Computed defect formation energy and gap between filled and empty levels of point defects in crystals that contain lithium

Using CP2K 2026.2 with PBE, we calculated the defect formation energy and gap between filled and empty levels of 8 point defects in crystals that contain lithium, and the results are collected in the table.

| crystal | crystal structure | defect | defect formation energy (eV) | gap between filled and empty levels (eV) |
|---|---|---|---|---|
| LiHS | Pcca | S vacancy (site 2 of 2), cell of 47 atoms | 2.336 | 3.55 |
| Li2TaNbO6 | R3 | O interstitial, cell of 41 atoms | 1.779 | 2.91 |
| Li2BiAsO6 | R3 | Bi interstitial, cell of 41 atoms | -0.554 | 0.32 |
| LiPdClO6 | P312 | Pd interstitial, cell of 28 atoms | -2.047 | 0.23 |
| LiYS2 | R-3m | Li vacancy, cell of 27 atoms | 3.544 | 0.00 |
| LiNbO3 | R3c | Li-on-Nb antisite, cell of 40 atoms | 11.403 | 0.00 |
| Li2Zn2AsP | R3m | Li vacancy (10-fold site), +1.2% biaxial strain in the (0001) plane, cell of 23 atoms | 1.613 | 0.00 |
| Li5VP2O9 | I4/mcm | Li interstitial, cell of 35 atoms | -0.621 | 0.00 |

At 11.403 eV, the defect formation energy of the Li-on-Nb antisite in LiNbO3 is the highest listed. The Pd interstitial in LiPdClO6 sits at the other end with -2.047 eV. Between defect formation energy and gap between filled and empty levels, the table shows no evident link.

Each defect is neutral, and its energy assumes atoms exchanged with the pure elements.